### Calculated elastic constant C33, density and longitudinal speed of sound of crystals that contain aluminium

The table reports elastic constant C33, density and longitudinal speed of sound for 16 crystals that contain aluminium. These values were not measured but calculated, with GFN1-xTB in tblite.

```
crystal            C33 (GPa)  density (g/cm³)  longitudinal speed of sound (km/s)
Al7AsP6 (R3m)            134             2.48                                6.88
Al4AsP3 (I-42m)          101             2.67                                6.63
Al4AsP3 (R3m)            133             2.66                                6.60
Al3AsP2 (I-4m2)           99             2.81                                6.41
GaAlP2 (P3m1)            145             3.00                                6.30
Al2AsP (P-4m2)            98             3.09                                6.06
Al2InP3 (P3m1)           128             3.13                                5.95
Al2AsP (R-3m)            120             3.95                                5.93
AlGa3O6 (R3)             220             5.34                                5.65
Al2InAsP2 (I-4m2)         82             3.70                                5.31
AlGa3SbP3 (R3m)          119             4.00                                5.23
AlGa3SbP3 (P3m1)         144             4.01                                5.12
AlGa2As2P (P3m1)         104             4.23                                4.91
AlIn3P3N (P3m1)          120             4.34                                4.80
Al3Ga4As7 (R3m)          111             4.56                                4.66
Ga3AlAs4 (P-4m2)          76             4.75                                4.23
```

Values of the elastic constant C33 range from 76 GPa for Ga3AlAs4 to 220 GPa for AlGa3O6. A clear correlation between elastic constant C33 and longitudinal speed of sound is not found in the present data. It should be kept in mind that such calculations do not establish whether each of these crystals can be synthesized. Some are known only as computed structures.